## Calculated shear modulus, lattice parameter c and transverse speed of sound across crystals of space group C2 that contain antimony

We compute the shear modulus, lattice parameter c and transverse speed of sound of 13 crystals of space group C2 that contain antimony with PET-MAD-S 1.6, using UPET 0.3.1, and collect the results in the table.

```
crystal	shear modulus (GPa)	c (Å)	transverse speed of sound (km/s)
Cd2Sn2Sb3P	20.2	6.3717	1.914
Ga2In4Sb3As2P	27.2	6.1338	2.228
Cd2Si2Sb3P	26.3	6.1383	2.276
Cd2Sn2Bi3Sb	15.6	6.6701	1.520
In5Sb2AsN2	29.9	9.1158	2.179
Ga2In4Sb3P3	29.2	6.0669	2.358
Al2Ga2Bi2SbP	30.4	6.0614	2.317
AlGa2In3Sb4P2	27.6	6.1013	2.326
Al5Sb2AsN2	46.2	8.3478	3.265
Cd2Sn2BiSb3	17.9	6.6261	1.724
Al3Ga2InSb4P2	31.8	5.9752	2.643
Ga2In4Sb3As3	26.2	6.1767	2.167
Cd2Pb2Sb3P	15.9	6.4303	1.580
```

At 46.2 GPa, the shear modulus of Al5Sb2AsN2 exceeds that of every other crystal here, and at 15.6 GPa, the shear modulus of Cd2Sn2Bi3Sb falls below all the rest. Where the transverse speed of sound is higher, the shear modulus is usually higher too. One exception involves Cd2Si2Sb3P and In5Sb2AsN2. The transverse speed of sound of Cd2Si2Sb3P is higher (2.276 km/s against 2.179 km/s), but its shear modulus is lower (26.3 GPa against 29.9 GPa). For the 5 crystals that contain cadmium, the mean shear modulus is 19.2 GPa, while the remaining crystals average 31.1 GPa.